## Table of maximum gap near the Fermi level, maximum atomic spin moment and defect formation energy, indium vacancies

The table holds calculated maximum gap near the Fermi level, maximum atomic spin moment and defect formation energy of 9 indium vacancies. Method: PBEsol. Program: VASP.

```
crystal,crystal structure,defect,max. gap near the Fermi level (eV),max. spin moment of an atom (μB),defect formation energy (eV)
Al2In2PN3,Pm,"In vacancy (next to 2 N and 2 P), −2.4% biaxial strain in the (001) plane, cell of 31 atoms",0.439,0.320,-1.231
Sc2Al2InN5,R3m,"In vacancy, cell of 39 atoms",0.864,0.141,4.151
InAlN2,Cm,"In vacancy, +1% biaxial strain in the (10-10) plane, cell of 31 atoms",0.505,0.433,5.993
ScAl2InN4,P3m1,"In vacancy, cell of 31 atoms",0.928,0.488,6.045
Sc3Al3GaIn4BN12,P3,"In vacancy (site 3 of 4), cell of 23 atoms",0.591,0.547,6.194
AlInCdO4,Cm,"In vacancy, −1.6% biaxial strain in the (11-20) plane, cell of 27 atoms",1.254,0.361,8.518
LiTi2InO6,R3,"In vacancy, cell of 39 atoms",3.040,0.363,8.634
ScInO3,R-3,"In vacancy, cell of 39 atoms",3.101,0.425,8.710
In2O3,Ia-3,"In vacancy (site 1 of 2), cell of 39 atoms",1.147,0.254,9.172
```

A higher defect formation energy mostly goes with a larger maximum gap near the Fermi level. Compare the In vacancy in In2O3 and the In vacancy in LiTi2InO6. For the In vacancy in In2O3, the defect formation energy is 9.172 eV, for the In vacancy in LiTi2InO6 it is 8.634 eV. So the defect formation energy of the In vacancy in In2O3 is higher. But the maximum gap near the Fermi level of the In vacancy in In2O3, 1.147 eV, is smaller than that of the In vacancy in LiTi2InO6, 3.040 eV.

The In vacancy in AlInCdO4 and the In vacancy in LiTi2InO6 have nearly the same defect formation energy, 8.518 eV and 8.634 eV. Their maximum gap near the Fermi level differs clearly: 1.254 eV against 3.040 eV. The crystals that contain oxygen number 4. Their defect formation energy is 8.759 eV on average, against 4.230 eV for the others. The In vacancy in In2O3 has the highest defect formation energy in the table, 9.172 eV. The lowest defect formation energy belongs to the In vacancy in Al2In2PN3, with -1.231 eV. The defects are neutral. Their energies are for atoms exchanged with the pure elements.